The table lists 16 point defects in crystals that contain sulfur with their maximum shift of a host atom, maximum gap near the Fermi level and defect formation energy. All values were calculated with PBE in VASP 6.6.1.

| crystal | crystal structure | defect | max. shift of a host atom (Å) | max. gap near the Fermi level (eV) | defect formation energy (eV) |
|---|---|---|---|---|---|
| La3AgGeS7 | P6_3 | S vacancy (site 3 of 3), cell of 23 atoms | 0.4 | 1.777 | 1.6 |
| Mg4ZnS5 | C2/m | Mg vacancy (site 1 of 2), cell of 29 atoms | 0.1 | 2.057 | 5.0 |
| CdS | zinc blende | S vacancy, cell of 31 atoms | 0.5 | 1.593 | 1.4 |
| CsSb2S4 | P-1 | S vacancy (site 4 of 4), cell of 27 atoms | 0.4 | 1.331 | 1.2 |
| CdPb5TeS5 | Cm | Pb vacancy (site 5 of 5), cell of 23 atoms | 0.8 | 0.825 | 1.8 |
| Zn4Te2SeS | P3m1 | S-on-Te antisite (site 2 of 2), cell of 32 atoms | 0.2 | 0.345 | -0.6 |
| Mg2TeS | P-4m2 | Mg interstitial, cell of 33 atoms | 0.9 | 0.930 | 1.9 |
| CsLiSO4 | P6_3 | O vacancy (5-fold site), cell of 27 atoms | 0.3 | 3.810 | 3.1 |
| Mg4TeSeS2 | P3m1 | Mg vacancy (next to 3 S and 1 Te), cell of 31 atoms | 0.3 | 1.859 | 4.5 |
| ZnIn2S4 | spinel | Li interstitial, cell of 29 atoms | 0.2 | 1.026 | -0.6 |
| MnS | I-4m2 | S vacancy, +2% biaxial strain in the (001) plane, cell of 31 atoms | 0.4 | 1.135 | 2.5 |
| RbHf2AlS5O | Amm2 | Rb interstitial, cell of 31 atoms | 2.6 | 0.785 | -1.9 |
| LiAuS | Fddd | Li vacancy, cell of 23 atoms | 0.2 | 1.657 | 2.7 |
| CaS | I4/mmm | H interstitial, −1.5% biaxial strain in the (001) plane, cell of 33 atoms | 0.1 | 0.938 | 2.1 |
| Zn3Cd2S5 | R3m | Zn interstitial, cell of 31 atoms | 0.1 | 0.751 | 2.2 |
| Mg2Zn3S5 | R3m | S vacancy (site 5 of 5), cell of 29 atoms | 0.5 | 1.838 | 3.8 |

The largest maximum gap near the Fermi level belongs to the O vacancy in CsLiSO4, with 3.810 eV. The smallest maximum gap near the Fermi level belongs to the S-on-Te antisite in Zn4Te2SeS, with 0.345 eV. On the whole, a crystal with a higher defect formation energy also has a larger maximum gap near the Fermi level. This is a tendency, not a law. The Zn interstitial in Zn3Cd2S5 is an exception. Its defect formation energy is higher than that of the S vacancy in CsSb2S4 (2.2 eV against 1.2 eV). Yet its maximum gap near the Fermi level is smaller: 0.751 eV against 1.331 eV. The S vacancy in MnS and the S vacancy in La3AgGeS7 also break the pattern. The S vacancy in MnS has the higher defect formation energy, at 2.5 eV against 1.6 eV. Yet its maximum gap near the Fermi level is smaller: 1.135 eV against 1.777 eV.